Below are the Debye temperature, longitudinal speed of sound and volume per atom of 11 crystals of space group R-3m. All values come from calculations with PET-OMat-S in UPET 0.3.1.

| crystal | elastic Debye temperature (K) | longitudinal speed of sound (km/s) | volume per atom (Å³) |
|---|---|---|---|
| Cu4Pt | 327.9 | 4.563 | 12.82 |
| Ba2PBr | 183.7 | 3.268 | 38.42 |
| Ta4MoC5 | 541.5 | 6.467 | 11.07 |
| Ga6InN7 | 614.2 | 6.909 | 10.24 |
| KN3 | 212.9 | 3.807 | 21.29 |
| MnFe2Co | 482.1 | 4.946 | 10.50 |
| ScTlTe2 | 188.3 | 3.068 | 32.19 |
| YNbC2 | 644.2 | 7.688 | 13.31 |
| Cr7W6 | 320.6 | 5.007 | 13.77 |
| MgCoO2 | 703.1 | 7.547 | 9.68 |
| FeCoPt2 | 339.5 | 4.471 | 13.82 |

In general, a higher Debye temperature goes with a smaller volume per atom in this table. The tendency does not hold for YNbC2 and MnFe2Co. Of the two, YNbC2 has the higher Debye temperature (644.2 K against 482.1 K), while its volume per atom is larger: 13.31 Å³ against 10.50 Å³. The volume per atom ranges from 9.68 Å³ for MgCoO2 to 38.42 Å³ for Ba2PBr.